The following table holds calculated values of the work function and density of states near the Fermi level for 11 films with (110) faces. The calculations were done with PBE in GPAW with local orbitals. Structural relaxation had been carried out beforehand with PBEsol.

```
crystal,crystal structure,film,work function (eV),DOS within 0.2 eV of the Fermi level (states/eV per atom)
TiCo(110),–,"12 Å, Ti at the surface",4.127,1.0
TiAlCuIr(110),–,"8 Å, Ti at the surface",4.199,0.6
MnCo(110),CsCl type,6.0 Å,4.675,1.1
Al2CuIr(110),–,"8 Å, Al at the surface",4.761,0.4
AlCu(110),P4/mmm,11.8 Å,4.432,0.3
Si2C(110),Imma,11.3 Å,4.562,0.2
AlCuPtIr(110),–,"8 Å, Pt at the surface",5.148,0.6
Co(110),fcc,6.1 Å,3.507,1.2
AlCoCuIr(110),–,"8 Å, Co at the surface",4.838,1.0
ScInCu2(110),Heusler,11.2 Å,4.020,0.5
FePt(110),–,"8 Å, Fe at the surface",4.957,1.1
```

- Of all crystals listed, AlCuPtIr(110) has the largest work function, at 5.148 eV, and Co(110) the smallest, at 3.507 eV.
- Within this table, the density of states near the Fermi level gives no clear indication of the work function.
- Averaged over the 4 crystals that contain iridium, the work function comes to 4.736 eV. The other crystals give a mean of 4.326 eV.